# Results for change in volume per atom and distance to the site's neighbours of point defects in crystals that contain indium

The table lists the change in volume per atom and distance to the site's neighbours of 11 point defects in crystals that contain indium, as calculated with optB88-vdW in SIESTA 5.4.2.

```
crystal      crystal structure                      defect  change in volume (%)  mean distance to neighbours (Å)
AlInSbP                     Cm  Si-doped, cell of 24 atoms                 0.175                            2.486
AlInCu                    Amm2                      25% Hg                −1.233                            3.090
Ba2LiInO4               P4/mmm                      25% La                 0.107                            2.789
InAgSe2                  I-42d                    12.5% Zn                −0.002                            2.552
AlInAs2                  P-4m2                    12.5% Sn                 1.188                            2.736
LiIn2Cu3                 P-3m1                    16.7% Ag                 3.463                            2.786
InF3                      R-3c  Pb-doped, cell of 32 atoms                 2.174                            2.285
AlGa4In2Sb7                R3m                    14.3% Se                −0.540                            2.714
In2Pt             antifluorite                    6.25% Sn                 1.766                            3.023
In4Sb3As                 P-43m  Se-doped, cell of 32 atoms                 1.085                            2.872
GaInF6                     R-3  Si-doped, cell of 32 atoms                −1.569                            1.753
```

The smallest change in volume per atom was calculated for Si-doped GaInF6 and the largest for LiIn2Cu3 with 16.7% Ag, with values of −1.569 % and 3.463 % respectively. Across these crystals, the distance to the site's neighbours gives no clear indication of the change in volume per atom. For Ba2LiInO4 with 25% La and LiIn2Cu3 with 16.7% Ag, the distances to the site's neighbours of 2.789 Å and 2.786 Å are close, whereas the changes in volume per atom, 0.107 % and 3.463 %, are not.